The defect formation energy and maximum gap near the Fermi level shown here for 11 oxygen vacancies were not measured but calculated, with PBE as implemented in VASP.

```
crystal     crystal structure                                                                            defect  defect formation energy (eV)  max. gap near the Fermi level (eV)
Ba2ZnHgO4              P4/mmm  O vacancy (6-fold site), +2% biaxial strain in the (001) plane, cell of 31 atoms                          3.24                                0.60
MgZn4Cd3O8               P3m1                                         O vacancy (site 7 of 8), cell of 47 atoms                          4.42                                0.33
La2SnPbO6                 R-3                                                       O vacancy, cell of 29 atoms                          4.06                                1.68
InCu7O4                  P2/m                                         O vacancy (3-fold site), cell of 23 atoms                          2.35                                0.45
Be2Al3GaO8                 Pm                                         O vacancy (site 6 of 8), cell of 41 atoms                          6.64                                3.33
InCuO2                   R-3m                                                       O vacancy, cell of 27 atoms                          3.57                                1.13
ZrTiPb2O6                I4mm                                        O vacancy (next to 1 Zr), cell of 29 atoms                          5.10                                1.14
NbVO5                      Cc                                         O vacancy (site 4 of 5), cell of 27 atoms                          4.13                                1.49
HfTiO4                   P2_1                                         O vacancy (site 3 of 4), cell of 23 atoms                          5.43                                2.45
TiGeO4                P-42_1m                               O vacancy (next to 2 Ge and 1 Ti), cell of 23 atoms                          3.93                                0.74
LuScSi2O7                  C2                                         O vacancy (site 3 of 4), cell of 32 atoms                          5.36                                3.74
```

Of the crystals in the table, the O vacancy in LuScSi2O7 had the largest maximum gap near the Fermi level, at 3.74 eV, and the O vacancy in MgZn4Cd3O8 the smallest, at 0.33 eV. On the whole, the maximum gap near the Fermi level increased with the defect formation energy, so that crystals with a higher defect formation energy mostly had a larger maximum gap near the Fermi level. A comparison of the O vacancy in MgZn4Cd3O8 and the O vacancy in InCuO2 gave a contrary result: the O vacancy in MgZn4Cd3O8 had a higher defect formation energy (4.42 eV, against 3.57 eV for the O vacancy in InCuO2), but its maximum gap near the Fermi level was smaller (0.33 eV, against 1.13 eV). The tendency was also broken by the O vacancy in ZrTiPb2O6, whose defect formation energy of 5.10 eV was higher than the 4.06 eV of the O vacancy in La2SnPbO6, even though its maximum gap near the Fermi level was smaller, at 1.14 eV compared with 1.68 eV for the O vacancy in La2SnPbO6.

Only neutral defects were considered, and the pure elements served as the reservoir for exchanged atoms.